We calculate the mean nearest-neighbour distance, surface energy and work function of 10 films that contain cobalt with PBEsol in the unnamed plane-wave code and collect the values in the table below.

```json
[
  {"crystal": "NaCoO2(11-20)", "crystal structure": "R-3m", "film": "10.1 Å", "mean nearest-neighbour distance (Å)": 1.980, "surface energy (J/m²)": 1.79, "work function (eV)": 3.3},
  {"crystal": "CeCo2Si2(100)", "crystal structure": "I4/mmm", "film": "3.9 Å", "mean nearest-neighbour distance (Å)": 2.206, "surface energy (J/m²)": 1.94, "work function (eV)": 4.0},
  {"crystal": "Al5CoRu4(101)", "crystal structure": "P4/mmm", "film": "11.6 Å", "mean nearest-neighbour distance (Å)": 2.493, "surface energy (J/m²)": 2.86, "work function (eV)": 4.0},
  {"crystal": "CoAg(11-20)", "crystal structure": "WC type", "film": "9.3 Å", "mean nearest-neighbour distance (Å)": 2.451, "surface energy (J/m²)": 1.20, "work function (eV)": 4.3},
  {"crystal": "CoNiB(010)", "crystal structure": "Ima2", "film": "9.8 Å", "mean nearest-neighbour distance (Å)": 2.014, "surface energy (J/m²)": 3.26, "work function (eV)": 4.4},
  {"crystal": "CoAgO2(11-20)", "crystal structure": "P6_3/mmc", "film": "7.1 Å", "mean nearest-neighbour distance (Å)": 1.905, "surface energy (J/m²)": 1.56, "work function (eV)": 4.5},
  {"crystal": "Al6CoNiCu2(11-20)", "crystal structure": "P3m1", "film": "6.1 Å", "mean nearest-neighbour distance (Å)": 2.394, "surface energy (J/m²)": 1.71, "work function (eV)": 4.7},
  {"crystal": "CoNiSi4(100)", "crystal structure": "C2/m", "film": "6.2 Å", "mean nearest-neighbour distance (Å)": 2.270, "surface energy (J/m²)": 1.49, "work function (eV)": 5.1},
  {"crystal": "CoMo(101)", "crystal structure": "P4/mmm", "film": "17.0 Å", "mean nearest-neighbour distance (Å)": 2.544, "surface energy (J/m²)": 2.89, "work function (eV)": 5.1},
  {"crystal": "CoNiB2(100)", "crystal structure": "Pmn2_1", "film": "5.9 Å", "mean nearest-neighbour distance (Å)": 1.910, "surface energy (J/m²)": 3.17, "work function (eV)": 5.3}
]
```

CoAg(11-20) shows the lowest surface energy, 1.20 J/m², and CoNiB(010) the highest, 3.26 J/m². Sorting by the work function leaves the surface energy without any clear pattern.